**Transverse speed of sound, Fermi velocity and bulk modulus of crystals that contain tantalum**

We collect here the transverse speed of sound, Fermi velocity and bulk modulus of 8 crystals that contain tantalum. Each value was computed with PBEsol using CP2K.

```json
[
  {"crystal": "TaCd3 (Cu3Au type)", "transverse speed of sound (km/s)": 2.19, "mean Fermi velocity (×10⁵ m/s)": 5.458, "bulk modulus (GPa)": 116.1},
  {"crystal": "TaNbRu2 (P4/mmm)", "transverse speed of sound (km/s)": 2.70, "mean Fermi velocity (×10⁵ m/s)": 4.198, "bulk modulus (GPa)": 254.7},
  {"crystal": "TaPt (P4/mmm)", "transverse speed of sound (km/s)": 2.60, "mean Fermi velocity (×10⁵ m/s)": 6.396, "bulk modulus (GPa)": 273.8},
  {"crystal": "TaCo2Ir (P4/mmm)", "transverse speed of sound (km/s)": 3.22, "mean Fermi velocity (×10⁵ m/s)": 3.186, "bulk modulus (GPa)": 298.0},
  {"crystal": "HfTaC2 (P4/mmm)", "transverse speed of sound (km/s)": 4.03, "mean Fermi velocity (×10⁵ m/s)": 8.119, "bulk modulus (GPa)": 299.0},
  {"crystal": "TaCoIrRu (Pmmm)", "transverse speed of sound (km/s)": 3.18, "mean Fermi velocity (×10⁵ m/s)": 3.879, "bulk modulus (GPa)": 312.7},
  {"crystal": "TaC (NiAs type)", "transverse speed of sound (km/s)": 3.65, "mean Fermi velocity (×10⁵ m/s)": 4.861, "bulk modulus (GPa)": 313.6},
  {"crystal": "TaNbN2 (P-6m2)", "transverse speed of sound (km/s)": 4.26, "mean Fermi velocity (×10⁵ m/s)": 4.689, "bulk modulus (GPa)": 347.6}
]
```

At 8.119 ×10⁵ m/s, the Fermi velocity of HfTaC2 is the highest in the set. At 3.186 ×10⁵ m/s, that of TaCo2Ir is the lowest. Within this table, the Fermi velocity and the bulk modulus show no evident correlation.